**Calculated formation energy, volume per atom and density of crystals that contain lithium**

Calculations with SevenNet-0 in SevenNet provide the formation energy, volume per atom and density of the 7 crystals that contain lithium shown in the table below. It should be kept in mind that the mean atomic mass is determined by the formula, not by the calculations.

\begin{tabular}{lrrrr}
\hline
crystal & formation energy (eV/atom) & volume per atom (Å³) & mean atomic mass (u) & density (g/cm³) \\
\hline
LiHS (Pmc2\_1) & -0.789 & 16.15 & 13.34 & 1.371 \\
Li2MgAg (Pmmm) & -0.139 & 18.15 & 36.51 & 3.340 \\
LiZnAlF6 (P-31c) & -2.979 & 10.48 & 23.70 & 3.755 \\
LiTaO3 (C2/m) & -2.690 & 12.35 & 47.18 & 6.344 \\
LiAg5F6 (P-3m1) & -1.283 & 14.13 & 55.02 & 6.466 \\
LiTaO3 (R-3) & -2.709 & 11.54 & 47.18 & 6.788 \\
LiPd2Sn2 (P4/nmm) & -0.406 & 22.02 & 91.44 & 6.896 \\
\hline
\end{tabular}

As a rule, though with some exceptions, the crystals with a larger volume per atom are also those with a higher formation energy. LiPd2Sn2 departs from this tendency. Its volume per atom is larger than that of Li2MgAg (22.02 Å³ against 18.15 Å³), yet its formation energy is lower (-0.406 eV/atom against -0.139 eV/atom). The volume per atom ranges from 10.48 Å³ for LiZnAlF6 to 22.02 Å³ for LiPd2Sn2.